Covered here: 18 point defects in crystals that contain hafnium, each with its distance to the site's neighbours and change in volume per atom as calculated by PBEsol in VASP.

```
crystal    crystal structure                                                              defect  mean distance to neighbours (Å)  change in volume (%)
HfSiC2                   R3m                                          Al-doped, cell of 28 atoms                           2.1026                   1.0
BaHf2SnO6               Pmm2                                                             16.7% F                           2.1499                   0.8
HfPtSi                  Pnma                                                              25% Au                           2.5356                   1.4
HfNbO4                 P-4m2                                          Sb-doped, cell of 24 atoms                           2.3565                   4.1
HfTaC2                    Cm                                                             16.7% N                           2.2618                  -0.7
HfSn3O8                 Pmmm                                          Fe-doped, cell of 24 atoms                           1.9325                  -2.9
HfTiO4                 I-4m2                                          Zr-doped, cell of 30 atoms                           2.0716                   0.3
HfTi4VN6                P3m1                                                             16.7% O                           2.2035                   1.2
Hf4N3                    R3m                                                             16.7% H                           2.2509                   0.0
HfC                   I4/mmm  N-doped, +0.5% biaxial strain in the (001) plane, cell of 32 atoms                           2.3115                  -0.2
HfPdSi                  Pnma                                                              25% As                           2.6839                   1.2
SrHfO3                  Cmcm                                                             8.33% N                           2.1156                   0.9
HfTiCN                  P4mm                                                            12.5% Zr                           2.2453                   0.3
Ba2HfPbO6             P4/mmm                                          Sb-doped, cell of 40 atoms                           2.0198                  -0.3
Hf2GaSb3               P-4m2                                          Ge-doped, cell of 24 atoms                           2.8519                   0.1
HfTiN2                P4/mmm                                          Nb-doped, cell of 32 atoms                           2.1946                  -0.5
HfTi3Si8                Amm2                                          Ge-doped, cell of 36 atoms                           2.7950                   0.5
HfZn2            cubic Laves                                          Ti-doped, cell of 24 atoms                           3.0012                  -1.0
```

Among all entries, Ti-doped HfZn2 shows the largest distance to the site's neighbours (3.0012 Å) and Fe-doped HfSn3O8 the smallest (1.9325 Å). Between change in volume per atom and distance to the site's neighbours, the table shows no evident link. Mean distance to the site's neighbours: 2.1077 Å for the 6 crystals that contain oxygen, 2.4531 Å for the others.